**Table of mean nearest-neighbour distance and formation energy for crystals that contain boron**

Here we give the mean nearest-neighbour distance and formation energy of 14 crystals that contain boron. The values come from PBEsol calculations in ABINIT 10.8.3. The mean atomic mass is not a calculated result. It follows from the formula.

```
crystal,structure,mean nearest-neighbour distance (Å),mean atomic mass (u),formation energy (eV/atom)
SnB3,R-3m,1.90,37.8,0.532
B4C3,R-3m,1.61,11.3,0.229
In2BAs2P,I-4m2,2.36,70.2,0.108
In2BP3,Imm2,2.17,55.6,-0.071
GaBAsP,Pmm2,2.14,46.6,-0.086
AlB5As2P4,P3m1,1.96,29.6,-0.103
ZrB12,Fm-3m,1.76,17.0,-0.231
VCrB7C,Pm,1.79,19.1,-0.240
WMoB4,P-3m1,1.93,53.8,-0.430
Lu2YB6,R-3m,2.11,56.0,-0.711
TaB2,P6/mmm,2.00,67.5,-0.713
NbB2,P6/mmm,2.00,38.2,-0.791
ScBN2,R3m,1.70,20.9,-0.813
B3BiO6,C2,1.45,33.7,-2.199
```

The mean nearest-neighbour distance ranges from 1.45 Å for B3BiO6 to 2.36 Å for In2BAs2P. The table shows a trend. When the mean atomic mass is higher, the mean nearest-neighbour distance is mostly larger too. ZrB12 and B3BiO6 are a counterexample. With 33.7 u against 17.0 u, B3BiO6 has the higher mean atomic mass. But its mean nearest-neighbour distance is smaller: 1.45 Å, against 1.76 Å for ZrB12.